The maximum shift of a host atom and outward shift of the neighbours of 9 point defects in crystals that contain sulfur fill the table below. None of these numbers is measured. VASP computes them all with PBE+D3(BJ).

\begin{tabular}{lrrrr}
\hline
crystal & crystal structure & defect & max. shift of a host atom (Å) & mean outward shift of neighbours (Å) \\
\hline
Mo4Se3S5 & P3m1 & Se vacancy (site 2 of 3), cell of 35 atoms & 0.031 & -0.03 \\
NbMoS4 & R3m & S vacancy (site 3 of 4), cell of 23 atoms & 0.054 & -0.01 \\
NbSeS & P-3m1 & Nb vacancy, cell of 23 atoms & 0.538 & 0.05 \\
MoSeS & P-3m1 & Se-on-Mo antisite, cell of 24 atoms & 0.193 & 0.08 \\
Nb2W2Se3S5 & P3m1 & S vacancy (site 5 of 5), cell of 35 atoms & 0.055 & -0.03 \\
ZrSnSeS3 & P3m1 & Zr-on-Sn antisite, cell of 24 atoms & 0.020 & 0.00 \\
ZrHfSeS3 & Pm & Se-on-S antisite (site 1 of 3), cell of 24 atoms & 0.042 & 0.03 \\
Nb2W2Se5S3 & P3m1 & S vacancy (site 3 of 3), cell of 35 atoms & 0.142 & 0.08 \\
PtSeS & P3m1 & Pt vacancy, cell of 26 atoms & 0.469 & 0.13 \\
\hline
\end{tabular}

Where the outward shift of the neighbours is larger, the maximum shift of a host atom tends to be larger too. With an outward shift of the neighbours of 0.00 Å, the Zr-on-Sn antisite in ZrSnSeS3 outranks the S vacancy in Nb2W2Se3S5 at -0.03 Å. Its maximum shift of a host atom, however, comes out smaller: 0.020 Å for the Zr-on-Sn antisite in ZrSnSeS3 against 0.055 Å for the S vacancy in Nb2W2Se3S5.